Crystals that contain nickel: net spin moment per atom and formation energy

For 8 crystals that contain nickel, the net spin moment per atom and formation energy were calculated with PBE+U using VASP. The results are given in the table.

| crystal | structure | net moment per atom (μB) | formation energy (eV/atom) |
|---|---|---|---|
| Ba2AlNiF9 | P2_1 | 0.154 | -3.71 |
| Al2NiF9 | Cmcm | 0.000 | -3.21 |
| Rb2Ni3PbF12 | R-3m | 0.111 | -2.49 |
| Ba2NiSn2O7 | P1 | 0.167 | -2.25 |
| In2NiO4 | C2 | 0.000 | -1.67 |
| Na5Mn2Ni5O12 | C2 | 0.625 | -1.55 |
| Mn3Ni4AgO12 | R-3 | 0.700 | -1.25 |
| Ni2SnPbO7 | Ima2 | 0.181 | -1.23 |

In general, the formation energy is higher where the net spin moment per atom is larger. An exception is Ba2AlNiF9: its net spin moment per atom is larger than that of In2NiO4 (0.154 μB against 0.000 μB), yet its formation energy is lower (-3.71 eV/atom against -1.67 eV/atom). Averaged over the 5 crystals that contain oxygen, the net spin moment per atom is 0.335 μB, while the other crystals give a mean of 0.088 μB.